**Computed density, band gap and volume per atom in a set of crystals of space group Fdd2 that contain nitrogen**

Calculations with PBEsol in VASP gave the density, band gap and volume per atom of 6 crystals of space group Fdd2 that contain nitrogen, which are collected in the table. The mean atomic mass in the table is not a result of the calculations. It follows directly from the chemical formula.

| crystal | density (g/cm³) | band gap (eV) | mean atomic mass (u) | volume per atom (Å³) |
|---|---|---|---|---|
| TaNbN2 | 12.00 | 0.0 | 75.5 | 10.45 |
| NaLiH4N2 | 1.42 | 2.2 | 7.7 | 9.04 |
| NbVN2 | 7.45 | 0.0 | 43.0 | 9.57 |
| LiAgH4N2 | 2.46 | 2.7 | 18.4 | 12.39 |
| ZrHfN2 | 10.68 | 0.0 | 74.4 | 11.57 |
| ZnPCN | 2.84 | 1.6 | 30.6 | 17.86 |

The data indicate that a smaller band gap is usually found alongside a higher density. An exception is found in LiAgH4N2 and NaLiH4N2: the density of LiAgH4N2 is higher (2.46 g/cm³ against 1.42 g/cm³), but its band gap of 2.7 eV is larger than the 2.2 eV of NaLiH4N2.